**Calculated formation energy, density and volume per atom for crystals that contain titanium**

Here are 11 crystals that contain titanium. For each one we give the formation energy, density and volume per atom, calculated with vdW-DF-cx in SIESTA 5.4.2.

```
crystal              formation energy (eV/atom)  density (g/cm³)  volume per atom (Å³)
HfTiH2 (Pm)                              −0.439             8.56                  11.1
ZrTiH2 (Pm)                              −0.451             5.17                  11.3
Ba2HfTiO6 (Fm-3m)                        −3.670             7.34                  13.5
Ti3Cu4W (I4mm)                           −0.026             8.76                  13.8
TiNiGe (Pnma)                            −0.703             7.19                  13.8
Ti3NbSi4 (Pm)                            −0.771             4.86                  14.9
Ti2NbMoSi4 (Pmm2)                        −0.439             5.53                  14.9
ZrTiGe2 (R-3m)                           −0.653             6.31                  18.7
TiNiP2S6 (C2)                            −0.625             3.16                  19.0
TiO2 (P6_222)                            −3.212             2.28                  19.4
Rb2Ti2Au2PN3 (Fmm2)                      −0.570             5.16                  23.6
```

The volume per atom and the density mostly move in opposite directions here. Where the volume per atom is larger, the density is usually lower. The tendency does not always hold. For Ti3Cu4W the volume per atom is 13.8 Å³, for ZrTiH2 it is 11.3 Å³. The density of Ti3Cu4W is 8.76 g/cm³, which is higher than the 5.17 g/cm³ of ZrTiH2. The atoms of Ti3Cu4W are heavier on average than those of ZrTiH2: 72.7 u against 35.3 u. That is enough to make Ti3Cu4W the denser crystal, even with its larger volume per atom. Density is just mean atomic mass divided by volume per atom. Of all crystals here, Rb2Ti2Au2PN3 has the largest volume per atom: 23.6 Å³. HfTiH2 has the smallest volume per atom: 11.1 Å³.